Using PW91 in FLEUR MaX-R8.1, we obtain the Fermi velocity, degree of spin polarisation near the Fermi level and net spin moment per atom of 11 crystals of three elements. The table below lists the results. We use crystal structures that were relaxed beforehand with PBEsol.

| crystal | structure | mean Fermi velocity (×10⁵ m/s) | degree of spin polarisation (%) | net moment per atom (μB) |
|---|---|---|---|---|
| NiCu2Ru | I4/mmm | 1.93 | 51.05 | 0.5 |
| Co2NiCu | I4/mmm | 2.71 | 71.43 | 1.0 |
| AlCo2Ru | Heusler | 3.20 | 18.85 | 1.0 |
| Co2RhRu | P4/mmm | 3.68 | 5.03 | 0.5 |
| Fe2NiCu | R-3m | 3.32 | 42.97 | 1.4 |
| MnGaCo2 | Heusler | 1.96 | 75.52 | 1.0 |
| CoNiPd | P3m1 | 3.10 | 71.39 | 0.9 |
| Li2TmIn | Heusler | 0.98 | 83.17 | 0.4 |
| Co2NiCu | Cmmm | 2.69 | 71.23 | 1.0 |
| TmInAg2 | Heusler | 1.03 | 86.37 | 0.3 |
| AlCo2Mo | Heusler | 2.44 | 42.02 | 0.7 |

Co2RhRu has the highest Fermi velocity in the table, 3.68 ×10⁵ m/s, and Li2TmIn has the lowest, 0.98 ×10⁵ m/s. On the whole, the Fermi velocity falls as the degree of spin polarisation near the Fermi level rises, with some exceptions. Co2NiCu (I4/mmm) and NiCu2Ru go against this tendency: Co2NiCu (I4/mmm) has the higher degree of spin polarisation near the Fermi level (71.43 % against 51.05 %), yet its Fermi velocity is higher (2.71 ×10⁵ m/s against 1.93 ×10⁵ m/s).